Change in volume per atom, distance to the site's neighbours and gap between filled and empty levels of point defects in crystals that contain caesium

The table lists the change in volume per atom, distance to the site's neighbours and gap between filled and empty levels of 15 point defects in crystals that contain caesium. All values were calculated with PBE in Quantum ESPRESSO.

```
crystal,crystal structure,defect,change in volume (%),mean distance to neighbours (Å),gap between filled and empty levels (eV)
CsHSO4,P2_1/c,"P-doped, cell of 28 atoms",7.92,2.087,0.629
Cs2BiSbO4,C2,25% N,3.50,2.022,0.059
CsLiSO4,P6_3,"Ba-doped, cell of 28 atoms",-0.22,3.059,0.194
Cs2SnCl6,Fm-3m,"Ba-doped, cell of 36 atoms",-3.68,3.529,0.000
Cs2NaInF6,Fm-3m,"Ca-doped, cell of 40 atoms",1.40,2.305,0.000
CsLaZnTe3,Cmcm,25% Al,1.10,2.703,0.000
CsCdF3,cubic perovskite,"Rb-doped, cell of 40 atoms",-0.50,3.185,3.200
CsHgF3,cubic perovskite,"Ca-doped, cell of 35 atoms",-0.89,2.274,1.140
CsK3Cl4,C2/m,"Rb-doped, cell of 32 atoms",-1.13,3.321,4.949
Cs2InAgCl6,Fm-3m,8.33% Se,1.36,2.647,0.000
CsBe2BO3F2,R32,"Ge-doped, cell of 36 atoms",2.82,1.782,1.001
CsK3Hg4Sb4,P2/m,12.5% In,0.60,2.845,0.000
Cs2RbF3,Fmmm,"Se-doped, −1.2% biaxial strain in the (110) plane, cell of 30 atoms",3.38,3.308,0.447
Cs2NaYF6,Fm-3m,16.7% S,13.01,2.769,0.000
Cs4HI2F,Cmmm,"Cl-doped, cell of 32 atoms",2.17,3.311,2.921
```

There is no clear link between the gap between filled and empty levels and the change in volume per atom in these data.